Calculated bulk modulus, density, volume per atom and elastic constant C11 of crystals of the Cu3Au type

Consider the following 12 crystals of the Cu3Au type. Their bulk modulus, density, volume per atom and elastic constant C11 were calculated using LAMMPS 22 Jul 2025 at the EAM level, and the results are given in the table.

```
crystal  bulk modulus (GPa)  density (g/cm³)  volume per atom (Å³)  C11 (GPa)
Au3Pb                108.37           16.511                 20.07        120
MgAu3                130.33           14.513                 17.60        148
AgAu3                156.03           17.265                 16.80        179
Ag3Pt                141.29           13.517                 15.93        175
NiAg3                118.35           10.009                 15.86        149
NiAu3                164.41           17.296                 15.59        194
AlPt3                245.20           16.932                 15.01        304
NiPd3                183.02           11.205                 14.00        223
Fe3Pd                140.82            8.971                 12.68        168
FeCu3                130.03            8.579                 11.93        152
NiCu3                132.58            8.916                 11.61        177
FeCo3                160.87            8.575                 11.26        185
```

Of all the crystals listed, AlPt3 has the highest elastic constant C11 (304 GPa) and Au3Pb the lowest (120 GPa). Crystals with a higher bulk modulus tend, on the whole, to have a higher elastic constant C11 as well. This does not hold for every pair. Although the bulk modulus of MgAu3 (130.33 GPa) is higher than that of NiAg3 (118.35 GPa), the elastic constant C11 of MgAu3 is lower: 148 GPa against 149 GPa.